We begin with a table of 20 chlorine-doped crystals. It shows the distance to the site's neighbours and change in volume per atom of each crystal, calculated in the unnamed code with PBE.

```
crystal	crystal structure	defect	mean distance to neighbours (Å)	change in volume (%)
CdTe	wurtzite	Cl-doped, cell of 36 atoms	2.91	0.325
Zn3SeS2	P3m1	Cl-doped, cell of 48 atoms	2.58	1.022
Ca4P2O	I4/mmm	Cl-doped, cell of 35 atoms	2.54	4.753
La6In2CO	P4/mmm	Cl-doped, cell of 40 atoms	2.81	2.840
GaInO3	R-3	Cl-doped, cell of 40 atoms	2.46	4.137
Al2S3	P6_1	Cl-doped, cell of 30 atoms	2.66	1.347
La4Se3S	Pm-3m	Cl-doped, cell of 32 atoms	3.19	0.357
Mg4Zn3O7	C2/m	Cl-doped, cell of 42 atoms	2.43	5.169
Sr2VGaO6	Fm-3m	Cl-doped, cell of 40 atoms	2.64	12.711
Ba2ScTaO6	P4/mmm	Cl-doped, cell of 40 atoms	2.46	2.812
Na6MgO4	P6_3mc	Cl-doped, cell of 44 atoms	2.60	5.757
GeSnSb2Te5	Cm	Cl-doped, cell of 36 atoms	3.16	0.218
Ti3WO8	Cmmm	Cl-doped, cell of 24 atoms	2.42	5.000
RbLuSO	R3m	Cl-doped, cell of 28 atoms	2.80	1.261
KYS2	R-3m	Cl-doped, cell of 52 atoms	2.95	-0.202
MnCd2S3	P3m1	Cl-doped, cell of 24 atoms	2.74	1.050
TiV3O8	Cmmm	Cl-doped, cell of 24 atoms	2.41	8.214
PbTiO3	Cmm2	Cl-doped, −2.4% biaxial strain in the (110) plane, cell of 40 atoms	2.37	2.377
LuGaIn2O6	R3	Cl-doped, cell of 40 atoms	2.54	3.615
GaCuSeS	Cc	Cl-doped, +0.75% biaxial strain in the (001) plane, cell of 32 atoms	2.70	2.276
```

When we compare distance to the site's neighbours and change in volume per atom, we find that they tend to move in opposite directions: a larger distance to the site's neighbours mostly goes with a smaller change in volume per atom. Not every crystal fits this picture. For Cl-doped Sr2VGaO6 the distance to the site's neighbours is 2.64 Å, which is larger than the 2.37 Å of Cl-doped PbTiO3, but for Cl-doped PbTiO3 the change in volume per atom is 2.377 %, and that of Cl-doped Sr2VGaO6, 12.711 %, is larger.